We begin with a table of 9 crystals that contain palladium. It shows the formation energy and density of states near the Fermi level of each crystal, calculated in Quantum ESPRESSO with PBEsol.

<table>
<tr><th>crystal</th><th>structure</th><th>formation energy (eV/atom)</th><th>DOS within 0.2 eV of the Fermi level (states/eV per atom)</th></tr>
<tr><td>AgAuPdSn</td><td>Pmn2_1</td><td>-0.24</td><td>0.410</td></tr>
<tr><td>NiPdPt2Si4</td><td>Pm</td><td>-0.67</td><td>0.259</td></tr>
<tr><td>Ni3Pd3Sn2</td><td>Pmm2</td><td>-0.31</td><td>0.555</td></tr>
<tr><td>PdPtW</td><td>Imm2</td><td>-0.27</td><td>0.562</td></tr>
<tr><td>LaZnPd2</td><td>P6_3/mmc</td><td>-0.72</td><td>0.428</td></tr>
<tr><td>Co3Ni3Pd</td><td>R3</td><td>0.03</td><td>1.034</td></tr>
<tr><td>AuPd</td><td>WC type</td><td>-0.04</td><td>0.607</td></tr>
<tr><td>SrPd2As2</td><td>I4/mmm</td><td>-0.78</td><td>0.380</td></tr>
<tr><td>Mn2Pd5Pt</td><td>P4/mmm</td><td>-0.22</td><td>1.013</td></tr>
</table>

When we compare density of states near the Fermi level and formation energy, we find that the two tend to rise together: a higher density of states near the Fermi level mostly goes with a higher formation energy. Not every crystal fits this picture. For Ni3Pd3Sn2 the density of states near the Fermi level is 0.555 states/eV per atom, which is higher than the 0.410 states/eV per atom of AgAuPdSn, but for AgAuPdSn the formation energy is -0.24 eV/atom, and that of Ni3Pd3Sn2, -0.31 eV/atom, is lower. The formation energy ranges from -0.78 eV/atom for SrPd2As2 to 0.03 eV/atom for Co3Ni3Pd.